Mean nearest-neighbour distance and density of elemental crystals

Each row of the table is one of 8 elemental crystals, and the columns give the mean nearest-neighbour distance and density. These numbers were not measured but calculated, with HSE06 in the unnamed code.

| crystal | structure | mean nearest-neighbour distance (Å) | density (g/cm³) |
|---|---|---|---|
| Ge | diamond | 2.46 | 5.251 |
| Mo | bcc | 2.72 | 10.329 |
| Pd | hcp | 2.73 | 11.785 |
| Ta | bcc | 2.86 | 16.635 |
| Ag | fcc | 2.93 | 10.104 |
| Sn | I4_1/amd | 3.03 | 7.217 |
| Pb | I4_1/amd | 3.20 | 10.777 |
| In | I4/mmm | 3.26 | 7.157 |

The crystal with the largest mean nearest-neighbour distance is In (3.26 Å), and the one with the smallest mean nearest-neighbour distance is Ge (2.46 Å). Sorting the crystals by density does not bring any order into the mean nearest-neighbour distance. In this table, the two properties are not clearly related.